Crystals of space group Cc: calculated lattice parameter c and estimated Vickers hardness

Using the unnamed code with PBEsol, the lattice parameter c and estimated Vickers hardness were calculated for 6 crystals of space group Cc, and the table below presents them side by side.

| crystal | c (Å) | estimated Vickers hardness (GPa) |
|---|---|---|
| In3AsP2 | 7.2808 | 4.6 |
| GaIn2AsP2 | 7.0671 | 5.4 |
| Ga2InAsP2 | 6.8891 | 6.3 |
| Ge2SnN4 | 6.0545 | 10.4 |
| Ge2SiN4 | 5.7887 | 17.1 |
| AlGaInN3 | 5.2741 | 13.6 |

If we order the crystals by estimated Vickers hardness, we see that those with a higher estimated Vickers hardness mostly have a smaller lattice parameter c, though not in every case. A counterexample is provided by Ge2SiN4, whose estimated Vickers hardness of 17.1 GPa is higher than the 13.6 GPa of AlGaInN3, while its lattice parameter c (5.7887 Å) is nevertheless larger than the 5.2741 Å of AlGaInN3. Of all the crystals in the table, Ge2SiN4 has the highest estimated Vickers hardness, at 17.1 GPa, whereas In3AsP2 has the lowest estimated Vickers hardness, at 4.6 GPa.